This entry collects the work function and density of states near the Fermi level of 19 films with (110) faces. All values come from PBEsol calculations run in SIESTA 5.4.2. Before these calculations, each structure was relaxed with PBE.

```
crystal	crystal structure	film	work function (eV)	DOS within 0.2 eV of the Fermi level (states/eV per atom)
Ni2SiGe(110)	Pmm2	11.4 Å	4.62	0.259
Hf6C5(110)	C2/m	14.1 Å	2.38	0.358
ZnCuSn(110)	Fmmm	9.1 Å	4.19	0.364
MnPtSb(110)	half-Heusler	8.8 Å	4.40	0.398
MgPtSb(110)	half-Heusler	11.2 Å	4.16	0.402
CuSn4(110)	Ccce	5.7 Å	4.24	0.406
ZrTiN2(110)	P4/mmm	6.7 Å	2.45	0.421
HfTiSi2Ge2(110)	F222	6.5 Å	4.57	0.476
TiN(110)	rock salt	7.5 Å	2.98	0.490
NbAlRu2(110)	P4/mmm	8.8 Å	4.45	0.577
In2Ni3Bi2(110)	C2/m	7.9 Å	4.03	0.607
NiPdSi(110)	half-Heusler	7.8 Å	4.76	0.617
MoSiGe(110)	I4mm	7.0 Å	4.19	0.718
Fe3Co2Ni(110)	P4/mmm	6.1 Å	4.75	0.751
ScRu(110)	CsCl type	11.3 Å	3.76	0.880
TiNbRu2(110)	P4/mmm	4.4 Å	4.10	0.883
NbAlCo2(110)	P4/mmm	7.9 Å	4.28	1.116
Tl2WCl6(110)	Fm-3m	14.2 Å	4.56	1.220
CoNiSi(110)	half-Heusler	3.8 Å	4.23	1.647
```

Plotted against each other, the density of states near the Fermi level and the work function of these crystals scatter without a clear trend. The crystals Hf6C5(110) and ZnCuSn(110) have nearly the same density of states near the Fermi level, 0.358 states/eV per atom and 0.364 states/eV per atom, but their work function differs clearly, at 2.38 eV and 4.19 eV.

Separating out the 4 crystals that contain titanium gives a mean work function of 3.52 eV for that group and 4.20 eV for the remainder. The largest work function in the set belongs to NiPdSi(110) (4.76 eV), and the smallest belongs to Hf6C5(110) (2.38 eV).